Below are 6 point defects in crystals that contain oxygen with their change in volume per atom, maximum atomic spin moment and distance to the site's neighbours. All values were calculated with PBEsol in VASP.

```
crystal    crystal structure                                        defect  change in volume (%)  max. spin moment of an atom (μB)  mean distance to neighbours (Å)
MgV2O6                  C2/m                                       16.7% N                  4.39                             0.535                             1.74
ZnCdSiO4          I2_12_12_1                    Al-doped, cell of 28 atoms                  0.96                             0.141                             1.77
Li2BiAsO6                 R3                    Si-doped, cell of 40 atoms                 -0.88                             0.136                             1.80
Zr2N2O                  Immm  10% V, +3% biaxial strain in the (100) plane                 -2.03                             0.852                             1.99
MgWO4                   P2/c                    Nb-doped, cell of 24 atoms                  0.96                             0.126                             2.01
MgO                rock salt                    As-doped, cell of 32 atoms                  8.47                             0.316                             2.37
```

I can't see any clear relation between distance to the site's neighbours and maximum atomic spin moment in this table. Of all the crystals here, Zr2N2O with 10% V has the largest maximum atomic spin moment (0.852 μB) and Nb-doped MgWO4 the smallest (0.126 μB).